# Table of mean nearest-neighbour distance and density: crystals of space group R-3m

The mean nearest-neighbour distance and density of 8 crystals of space group R-3m were computed with VASP, using PBE, and are shown in the following table. Mind that the mean atomic mass is not calculated here. It is fixed by the chemical formula.

```
crystal     mean atomic mass (u)  mean nearest-neighbour distance (Å)  density (g/cm³)
Hf4NbC5                     86.7                                 2.30             11.7
EuMnO2                      59.7                                 2.35              7.3
CaGa2P2                     48.3                                 2.55              3.7
Li2NbCr3O8                  27.9                                 2.00              4.3
Zr4HfSe10                   88.9                                 2.81              6.2
Sr2HN                       47.6                                 2.66              3.9
FeNiO2                      36.6                                 2.12              6.4
Co3NiSi8                    38.3                                 2.30              4.9
```

Of the crystals in the table, Zr4HfSe10 has the largest mean nearest-neighbour distance (2.81 Å) and Li2NbCr3O8 the smallest (2.00 Å). As a rule, the mean atomic mass is higher where the mean nearest-neighbour distance is larger, though the rule is not strict. The tendency does not hold for Sr2HN and Hf4NbC5. With 2.66 Å against 2.30 Å, Sr2HN has the larger mean nearest-neighbour distance, but with 47.6 u against 86.7 u, its mean atomic mass is lower.